# Calculated density and volume per atom of crystals that contain arsenic

Using VASP 6.6.1 at the PBE level, we calculated the density and volume per atom of 9 crystals that contain arsenic. The results are tabulated below. The mean atomic mass in the table is not a calculated result but follows directly from the chemical formula.

```
crystal          structure  density (g/cm³)  volume per atom (Å³)  mean atomic mass (u)
Al2In2AsP3             R3m             3.87                 24.21                    56
AlGaIn2AsP3            R3m             4.23                 24.26                    62
HoAs             rock salt             8.04                 24.77                   120
In3Sb2As              P3m1             5.37                 34.20                   110
Ge3As4              P6_3/m             4.42                 27.80                    74
ScAl2BAs4             P3m1             3.81                 22.30                    51
InNi6As             P4/mmm             9.14                 12.31                    68
Al2Ga2In4Sb3As5         Cm             4.99                 28.96                    87
Al3Ga3Sb3As2P         P31c             4.43                 26.12                    70
```

At 9.14 g/cm³, the density of InNi6As is the highest in the set. At the other end, ScAl2BAs4 has a density of 3.81 g/cm³. Crystals with a higher density generally have a higher mean atomic mass as well, although the trend is not without exceptions.

InNi6As and Al2Ga2In4Sb3As5 go against this tendency. InNi6As has the higher density (9.14 g/cm³ against 4.99 g/cm³), yet its mean atomic mass is lower (68 u against 87 u). The heavier atoms of Al2Ga2In4Sb3As5 are outweighed by the space they occupy: the volume per atom is 28.96 Å³ for Al2Ga2In4Sb3As5 and 12.31 Å³ for InNi6As. This is why Al2Ga2In4Sb3As5 is less dense than InNi6As. For the 5 entries that contain aluminium, the mean density comes to 4.27 g/cm³. For all other entries it is 6.74 g/cm³.